The table below lists the surface energy and mean nearest-neighbour distance of 10 films with (100) faces, all calculated with PBE in the unnamed code.

| crystal | crystal structure | film | surface energy (J/m²) | mean nearest-neighbour distance (Å) |
|---|---|---|---|---|
| SiGeO4(100) | Cmmm | 6.1 Å | 0.7 | 1.75 |
| Cu3SbSe4(100) | I-42m | 5.7 Å | 0.4 | 2.38 |
| LaZnNiSi(100) | Cmmm | 4.2 Å | 1.1 | 2.51 |
| Ni3Pt(100) | C2/m | 12.7 Å | 1.8 | 2.52 |
| NbMo5(100) | P2/m | 11.0 Å | 3.1 | 2.62 |
| NbMnGe4(100) | C2/m | 12.6 Å | 0.9 | 2.64 |
| Sr4As2O(100) | I4/mmm | 12.2 Å | 0.7 | 2.74 |
| CsAuBr3(100) | I4/mmm | 11.9 Å | 0.1 | 2.75 |
| MgCd3HgTe5(100) | Imm2 | 4.7 Å | 0.2 | 2.78 |
| YScPb(100) | I4/mmm | 9.0 Å | 1.1 | 3.14 |

The largest mean nearest-neighbour distance in the table belongs to YScPb(100) (3.14 Å), while SiGeO4(100) has the smallest (1.75 Å). No clear connection between the surface energy and the mean nearest-neighbour distance can be seen among these crystals.